Each row gives one of 7 point defects in crystals that contain nitrogen. The columns hold the maximum atomic spin moment and gap between filled and empty levels, as calculated with r2SCAN in VASP. Structures were relaxed beforehand with PBEsol.

<table>
<tr><th>crystal</th><th>crystal structure</th><th>defect</th><th>max. spin moment of an atom (μB)</th><th>gap between filled and empty levels (eV)</th></tr>
<tr><td>YAl4GaN6</td><td>Cm</td><td>N vacancy (site 1 of 6), cell of 35 atoms</td><td>0.17</td><td>0.745</td></tr>
<tr><td>Ge3N4</td><td>I-43d</td><td>Ga-doped, cell of 28 atoms</td><td>0.07</td><td>0.000</td></tr>
<tr><td>LiH2N</td><td>I-4</td><td>Li vacancy (13-fold site), cell of 31 atoms</td><td>0.34</td><td>0.406</td></tr>
<tr><td>Li4NF</td><td>I4_1/a</td><td>F vacancy, cell of 23 atoms</td><td>0.05</td><td>0.466</td></tr>
<tr><td>MgGeN2</td><td>R-3m</td><td>far pair of C dopants, cell of 28 atoms</td><td>0.24</td><td>0.000</td></tr>
<tr><td>MgSiN2</td><td>I-42d</td><td>12.5% Al</td><td>0.08</td><td>0.000</td></tr>
<tr><td>Si7Ge5N16</td><td>P1</td><td>Sb-doped, cell of 28 atoms</td><td>0.22</td><td>0.585</td></tr>
</table>

In this set, the gap between filled and empty levels does not follow the maximum atomic spin moment in any clear way.